## Table of density, shear modulus, transverse speed of sound and volume per atom for crystals of two elements

The values in this table are calculated density, shear modulus, transverse speed of sound and volume per atom for 8 crystals of two elements, obtained with PET-MAD-S 1.6 as implemented in UPET.

\begin{tabular}{lrrrr}
\hline
crystal & density (g/cm³) & shear modulus (GPa) & transverse speed of sound (km/s) & volume per atom (Å³) \\
\hline
Li5Zn (P-62m) & 1.581 & 10 & 2.55 & 17.522 \\
Si5C7 (Pm) & 3.329 & 190 & 7.56 & 9.332 \\
Cu2O (Pn-3m) & 6.227 & 9 & 1.23 & 12.719 \\
IrMo7 (Pm-3) & 11.535 & 99 & 2.93 & 15.545 \\
Ta2Br (C2/m) & 13.050 & 62 & 2.18 & 18.739 \\
WMo (R-3m) & 14.270 & 34 & 1.55 & 16.279 \\
Nb2W3 (Fmmm) & 14.634 & 82 & 2.37 & 16.733 \\
InAu5 (R32) & 16.523 & 19 & 1.06 & 18.419 \\
\hline
\end{tabular}

Across the table, the shear modulus tends to be higher in crystals whose transverse speed of sound is higher. Compare Li5Zn and Ta2Br: the transverse speed of sound is 2.55 km/s for Li5Zn and 2.18 km/s for Ta2Br, while the shear modulus is 10 GPa and 62 GPa. So the crystal with the higher transverse speed of sound here has the lower shear modulus. The transverse speed of sound is highest for Si5C7 (7.56 km/s) and lowest for InAu5 (1.06 km/s).